# Computed minimum direct gaps of crystals that contain silver

Below you find the minimum direct gaps for 6 crystals that contain silver. The numbers are calculated values. We used RPBE in SIESTA. The crystal structures were relaxed beforehand with a different method, LDA. The mean atomic mass is not a calculated result. It follows from the formula.

| crystal | structure | minimum direct gap (eV) | mean atomic mass (u) |
|---|---|---|---|
| NaAg2PS4 | I-42m | 2.4 | 50 |
| NaAg2AsS4 | I-42m | 1.3 | 55 |
| NaNbAg2S4 | I-42m | 1.0 | 57 |
| NaAg2SbS4 | I-42m | 0.9 | 61 |
| Na4Ag4TeSe2S | I4mm | 0.5 | 70 |
| Ag2Se | Cmcm | 0.6 | 98 |

- Of all crystals here, NaAg2PS4 has the largest minimum direct gap: 2.4 eV. Na4Ag4TeSe2S has the smallest minimum direct gap: 0.5 eV.
- Compare the mean atomic mass with the minimum direct gap. On the whole, a higher mean atomic mass comes with a smaller minimum direct gap.
- Compare Ag2Se with Na4Ag4TeSe2S. The mean atomic mass is 98 u for Ag2Se and 70 u for Na4Ag4TeSe2S. By the tendency, you would expect the opposite of what we find: the minimum direct gap of Ag2Se is larger, 0.6 eV against 0.5 eV.
- Going down a group gives the series NaAg2PS4 2.4 eV, NaAg2AsS4 1.3 eV, NaAg2SbS4 0.9 eV. The minimum direct gap falls from each member to the next.

These results say nothing about whether each crystal can be made. Some of them exist only on paper.